We calculated the net spin moments per atom of 11 crystals that contain oxygen with PBE, using Quantum ESPRESSO 7.5. The results are shown in the table below. The atomic positions and cell shapes come from an earlier relaxation with PBEsol. Unlike the other columns, the mean atomic mass needs no calculation of this kind. We can work it out from the formula alone.

```
crystal              mean atomic mass (u)  net moment per atom (μB)
Sr2CaRu3O9 (P4/mmm)                    44                     0.341
FeHO2 (Pnma)                           22                     0.250
TiCo2BiO6 (R3)                         47                     0.300
FeRuBi2O6 (R3)                         67                     0.373
La2AlFeO6 (Fm-3m)                      46                     0.496
V2O3 (R-3c)                            30                     0.440
Sc2TiBiO6 (R3)                         44                     0.093
Hf2TiNbO8 (P2)                         52                     0.064
BaMoP2O8 (C2/m)                        35                     0.167
HfTiWMoO8 (Pm)                         53                     0.156
Ba3Fe2SeO5 (P4/mmm)                    62                     0.759
```

In this table, the mean atomic mass and the net spin moment per atom do not seem to be related in any clear way.